Table below has 10 crystals of space group Cmcm. Columns: formation energy, band gap, density and density of states near the Fermi level. All values calculated with r2SCAN in VASP 6.6.1.

| crystal | formation energy (eV/atom) | band gap (eV) | density (g/cm³) | DOS within 0.2 eV of the Fermi level (states/eV per atom) |
|---|---|---|---|---|
| Re3B | -0.2095 | 0.00 | 19.15 | 0.53 |
| PtB | 0.1125 | 0.00 | 15.78 | 0.34 |
| Ti2W | 0.1227 | 0.00 | 9.36 | 1.17 |
| FeB | -0.2641 | 0.00 | 6.86 | 0.48 |
| V3GeN | -0.8127 | 0.00 | 6.77 | 0.70 |
| SrBi | -0.8616 | 0.00 | 6.61 | 0.72 |
| CrB | -0.3862 | 0.00 | 6.34 | 0.61 |
| CaCu2Sn2 | -0.3037 | 0.00 | 6.28 | 0.33 |
| SrPdS2O | -1.1516 | 0.00 | 4.86 | 0.42 |
| SrNiS2O | -1.2958 | 0.00 | 4.38 | 0.47 |

For density, Re3B is at the top with 19.15 g/cm³ and SrNiS2O at the bottom with 4.38 g/cm³. Most crystals here follow one pattern. The higher the formation energy, the higher the density. A few break it. One case that does not fit: Ti2W against Re3B. The formation energy of Ti2W is higher (0.1227 eV/atom against -0.2095 eV/atom). Its density is lower (9.36 g/cm³ against 19.15 g/cm³). Another exception: CaCu2Sn2 against V3GeN. The formation energy of CaCu2Sn2 is higher, -0.3037 eV/atom against -0.8127 eV/atom. Its density is still lower, 6.28 g/cm³ against 6.77 g/cm³. Mean density for the 4 crystals that contain boron: 12.03 g/cm³. For the rest: 6.38 g/cm³.